## Computed volume per atom and density of states near the Fermi level for crystals that contain silicon

Here we look at 14 crystals that contain silicon. For each one, r2SCAN calculations in VASP 6.6.1 gave the volume per atom and density of states near the Fermi level shown in the table.

| crystal | structure | volume per atom (Å³) | DOS within 0.2 eV of the Fermi level (states/eV per atom) |
|---|---|---|---|
| Ba3Al2Si2 | Immm | 31.55 | 0.40 |
| SiGe5Sn4 | R3m | 27.34 | 0.08 |
| Si5Ge2Sn | P3m1 | 22.33 | 0.10 |
| HfTiSiGe | Cmm2 | 16.74 | 0.47 |
| Ta2SiGe | Pmmm | 16.17 | 0.41 |
| ScAlSiO | R-3m | 15.98 | 0.11 |
| ZrHfSiC | R3m | 15.83 | 0.35 |
| HfTi2TaSi4 | Pmm2 | 15.77 | 0.47 |
| HfNb2Si6 | C222 | 14.99 | 0.21 |
| TiTaV2Si4 | Pmm2 | 14.18 | 0.46 |
| Co2PtSi6 | P-3m1 | 13.55 | 0.24 |
| Co2IrSi6 | P-3m1 | 13.39 | 0.29 |
| NiPdSi2 | Pmm2 | 12.83 | 0.27 |
| Si3C2 | C2/m | 12.16 | 0.12 |

Knowing the volume per atom of a crystal here tells you little about its density of states near the Fermi level. Among these crystals, Si3C2 has the smallest volume per atom (12.16 Å³) and Ba3Al2Si2 the largest (31.55 Å³).